### Crystals of space group I-42m that contain selenium: formation energy, minimum direct gap, volume per atom and density

The table lists formation energy, minimum direct gap, volume per atom and density for 7 crystals of space group I-42m that contain selenium, calculated with LDA in GPAW 26.7.0.

| crystal | formation energy (eV/atom) | minimum direct gap (eV) | volume per atom (Å³) | density (g/cm³) |
|---|---|---|---|---|
| Al4GeSb2Se | −0.2249 | 0.689 | 25.738 | 4.057 |
| Mg2AlCuSe4 | −0.9135 | 1.459 | 22.906 | 4.123 |
| Mg2AlAgSe4 | −0.9077 | 1.740 | 24.298 | 4.266 |
| Rb2AlInSe4 | −1.0195 | 2.117 | 27.003 | 4.832 |
| Rb2GaInSe4 | −0.9252 | 1.919 | 27.042 | 5.153 |
| Zn2AlAgSe4 | −0.6142 | 1.064 | 22.413 | 5.385 |
| ZnCu2SiSe4 | −0.3849 | 0.420 | 20.143 | 5.528 |

The volume per atom ranges from 20.143 Å³ for ZnCu2SiSe4 up to 27.042 Å³ for Rb2GaInSe4. There is a tendency for the volume per atom to be larger in crystals whose minimum direct gap is larger. Mg2AlCuSe4 and Al4GeSb2Se go against this. The minimum direct gap is 1.459 eV for Mg2AlCuSe4 and 0.689 eV for Al4GeSb2Se, while the volume per atom is 22.906 Å³ for Mg2AlCuSe4 and 25.738 Å³ for Al4GeSb2Se, so Mg2AlCuSe4 has the smaller volume per atom despite its larger minimum direct gap.